Results for films with (11-20) faces that contain arsenic: band gap and surface energy

Below are the band gap and surface energy of 8 films with (11-20) faces that contain arsenic, all calculated with PBEsol using CP2K.

| crystal | crystal structure | film | band gap (eV) | surface energy (J/m²) |
|---|---|---|---|---|
| HfAs(11-20) | P6_3/mmc | 9.4 Å | 0.000 | 1.691 |
| NiAs(11-20) | NiAs type | 7.3 Å | 0.000 | 1.171 |
| SrPdAs(11-20) | P6_3/mmc | 6.4 Å | 0.000 | 1.103 |
| Sr2AgPtAs2(11-20) | P-6m2 | 4.3 Å | 0.000 | 0.871 |
| AlB2AsP2(11-20) | P3m1 | 6.7 Å | 0.251 | 0.809 |
| Al2GaAs2P(11-20) | P3m1 | 4.0 Å | 1.828 | 0.663 |
| Al2Ga2InAs5(11-20) | R3m | 4.1 Å | 1.601 | 0.543 |
| AlInSbAs(11-20) | R3m | 4.3 Å | 1.502 | 0.398 |

At the top of the surface energy range is HfAs(11-20) with 1.691 J/m², and at the bottom is AlInSbAs(11-20) with 0.398 J/m². Crystals with a higher surface energy mostly have a smaller band gap. Al2GaAs2P(11-20) does not follow this: its surface energy is higher than that of AlInSbAs(11-20) (0.663 J/m² against 0.398 J/m²), yet its band gap is larger (1.828 eV against 1.502 eV). I split the table into the 4 crystals that contain aluminium and the others. The mean surface energy is 0.603 J/m² in the first group and 1.209 J/m² in the second.